For 11 films that contain platinum, the density of states near the Fermi level and work function were calculated with r2SCAN using the unnamed plane-wave code, and the results are collected in the table below. The crystal structures were relaxed beforehand with PBEsol.

| crystal | crystal structure | film | DOS within 0.2 eV of the Fermi level (states/eV per atom) | work function (eV) |
|---|---|---|---|---|
| Ni2PdPtSi4(010) | – | 12 Å, Pd at the surface | 0.43 | 4.34 |
| Ni5Pd3Pt2(110) | – | 9 Å, Pt at the surface | 1.14 | 5.31 |
| PtTe(10-10) | NiAs type | 18.3 Å | 0.50 | 4.77 |
| Cu4Ag3Pt(11-20) | R3m | 6.8 Å | 0.29 | 4.37 |
| Co2Ni2Pt(11-20) | R3m | 3.9 Å | 0.85 | 4.65 |
| LaPt2SiGe(010) | Pmm2 | 10.8 Å | 0.40 | 4.05 |
| Fe3Pt(111) | Cu3Au type | 4.2 Å | 0.79 | 4.93 |
| PdPtSi2(010) | Pmc2_1 | 18.0 Å | 0.40 | 4.78 |
| Pt4Os(10-11) | R-3m | 4.8 Å | 1.20 | 5.60 |
| CoPtSi2(100) | Pmn2_1 | 5.1 Å | 0.46 | 4.85 |
| ZrPtSi2(100) | Pmn2_1 | 4.1 Å | 0.42 | 4.46 |

Pt4Os(10-11) tops the table for work function with 5.60 eV, while LaPt2SiGe(010) comes last with 4.05 eV. Crystals with a higher density of states near the Fermi level generally have a larger work function as well, although the trend is not without exceptions. For Co2Ni2Pt(11-20) and CoPtSi2(100) the pattern is reversed: Co2Ni2Pt(11-20) has the higher density of states near the Fermi level (0.85 states/eV per atom vs 0.46 states/eV per atom) but the smaller work function (4.65 eV vs 4.85 eV). For the 5 entries that contain silicon, the mean work function comes to 4.50 eV. For all other entries it is 4.94 eV.